Mean nearest-neighbour distance and formation energy across crystals that contain titanium

Logged here are 13 crystals that contain titanium with their mean nearest-neighbour distance and formation energy, computed at the SevenNet-0 level using SevenNet 0.13.0. Unlike the other columns, the mean atomic mass is not a computed quantity but follows from the formula.

| crystal | mean nearest-neighbour distance (Å) | formation energy (eV/atom) | mean atomic mass (u) |
|---|---|---|---|
| Ba2TiNbTe6 (P-3m1) | 3.01 | −1.05 | 118 |
| TiGaInAs3 (P3m1) | 2.50 | −0.30 | 76 |
| SrHfTiPbO6 (I-4) | 2.13 | −2.88 | 62 |
| MgTiBi2O6 (R-3) | 2.09 | −2.09 | 59 |
| Ti3NbMn4 (Fmmm) | 2.60 | −0.30 | 57 |
| Ti2Co2SiGe (Pmn2_1) | 2.41 | −0.78 | 52 |
| ZrTiSi2 (Pmn2_1) | 2.54 | −0.86 | 49 |
| Sm2TiAlO6 (R-3) | 2.01 | −3.22 | 47 |
| TiTaNbAl9 (Cm) | 2.70 | −0.38 | 47 |
| KLaTi2O6 (P4/mmm) | 2.12 | −3.09 | 37 |
| Ti2GeSnO8 (P3) | 1.80 | −2.28 | 35 |
| TiAl2 (P-3m1) | 2.77 | −0.27 | 34 |
| Na8TiSiO8 (P1) | 2.01 | −2.13 | 22 |

There is a general tendency in the table for a higher formation energy to go with a larger mean nearest-neighbour distance, although it does not hold for every pair. It does not hold for TiGaInAs3 against Ba2TiNbTe6: formation energy −0.30 eV/atom against −1.05 eV/atom, but mean nearest-neighbour distance 2.50 Å against 3.01 Å, so the mean nearest-neighbour distance of TiGaInAs3 is smaller. The largest mean nearest-neighbour distance in the table belongs to Ba2TiNbTe6 (3.01 Å), and the smallest to Ti2GeSnO8 (1.80 Å).